# Computed longitudinal speed of sound and volume per atom for a set of crystals that contain iodine

We begin with a table of 11 crystals that contain iodine. It shows the longitudinal speed of sound and volume per atom of each crystal, calculated in SIESTA 5.4.2 with PBEsol.

```json
[
  {"crystal": "Cu4IBr3 (P-43m)", "longitudinal speed of sound (km/s)": 3.4, "volume per atom (Å³)": 23.65},
  {"crystal": "Cu4I3Br (P-43m)", "longitudinal speed of sound (km/s)": 3.3, "volume per atom (Å³)": 26.11},
  {"crystal": "RbICl2 (R-3m)", "longitudinal speed of sound (km/s)": 2.4, "volume per atom (Å³)": 32.06},
  {"crystal": "KICl2 (R-3m)", "longitudinal speed of sound (km/s)": 2.6, "volume per atom (Å³)": 31.02},
  {"crystal": "Cs2YAgI6 (Fm-3m)", "longitudinal speed of sound (km/s)": 2.7, "volume per atom (Å³)": 41.81},
  {"crystal": "K3IO (Pm-3m)", "longitudinal speed of sound (km/s)": 3.7, "volume per atom (Å³)": 29.20},
  {"crystal": "CsTlI3 (cubic perovskite)", "longitudinal speed of sound (km/s)": 2.4, "volume per atom (Å³)": 45.13},
  {"crystal": "KNaI2 (R-3m)", "longitudinal speed of sound (km/s)": 2.7, "volume per atom (Å³)": 37.51},
  {"crystal": "Rb4IF3 (Pm-3m)", "longitudinal speed of sound (km/s)": 3.2, "volume per atom (Å³)": 32.37},
  {"crystal": "Cs2Pb2I3Br3 (Cmmm)", "longitudinal speed of sound (km/s)": 2.4, "volume per atom (Å³)": 45.41},
  {"crystal": "Li4IN (R-3m)", "longitudinal speed of sound (km/s)": 4.9, "volume per atom (Å³)": 15.64}
]
```

If we separate the 3 crystals that contain caesium from the rest, we find an average longitudinal speed of sound of 2.5 km/s for this group and 3.3 km/s for the remaining crystals. There is a general tendency for the volume per atom to be smaller where the longitudinal speed of sound is higher. Not every crystal fits this picture. For Cs2YAgI6 the longitudinal speed of sound is 2.7 km/s, which is higher than the 2.4 km/s of RbICl2, but for RbICl2 the volume per atom is 32.06 Å³, and that of Cs2YAgI6, 41.81 Å³, is larger.